Values of volume per atom, formation energy and density for crystals of space group Amm2

Each row of the table is one of 9 crystals of space group Amm2. The columns hold volume per atom, formation energy and density, and these were computed in VASP 6.6.1 with LDA.

```json
[
  {"crystal": "Sr2HfTiO6", "volume per atom (Å³)": 12.60, "formation energy (eV/atom)": -3.67, "density (g/cm³)": 6.6},
  {"crystal": "WSnO5", "volume per atom (Å³)": 13.76, "formation energy (eV/atom)": -2.12, "density (g/cm³)": 6.6},
  {"crystal": "Zn5Cd3O8", "volume per atom (Å³)": 12.82, "formation energy (eV/atom)": -1.50, "density (g/cm³)": 6.4},
  {"crystal": "Al4P3N", "volume per atom (Å³)": 17.22, "formation energy (eV/atom)": -0.67, "density (g/cm³)": 2.6},
  {"crystal": "Sc2ZrHfIn2Co4", "volume per atom (Å³)": 15.73, "formation energy (eV/atom)": -0.42, "density (g/cm³)": 8.7},
  {"crystal": "In2TeS", "volume per atom (Å³)": 26.64, "formation energy (eV/atom)": -0.35, "density (g/cm³)": 6.1},
  {"crystal": "Ga4P3N", "volume per atom (Å³)": 17.32, "formation energy (eV/atom)": -0.33, "density (g/cm³)": 4.6},
  {"crystal": "In4P3N", "volume per atom (Å³)": 22.11, "formation energy (eV/atom)": -0.09, "density (g/cm³)": 5.3},
  {"crystal": "InSbTe3", "volume per atom (Å³)": 31.59, "formation energy (eV/atom)": -0.06, "density (g/cm³)": 6.5}
]
```

The volume per atom and the formation energy tend to move together. A crystal with a larger volume per atom usually has a higher formation energy as well. WSnO5 and Zn5Cd3O8 go against this tendency. WSnO5 has the larger volume per atom of the two (13.76 Å³ and 12.82 Å³), but its formation energy of -2.12 eV/atom is lower than that of Zn5Cd3O8, which is -1.50 eV/atom. Sr2HfTiO6 has a volume per atom of 12.60 Å³ and Zn5Cd3O8 one of 12.82 Å³, so the two are nearly equal in this respect. Their formation energy tells a different story: -3.67 eV/atom for Sr2HfTiO6, -1.50 eV/atom for Zn5Cd3O8.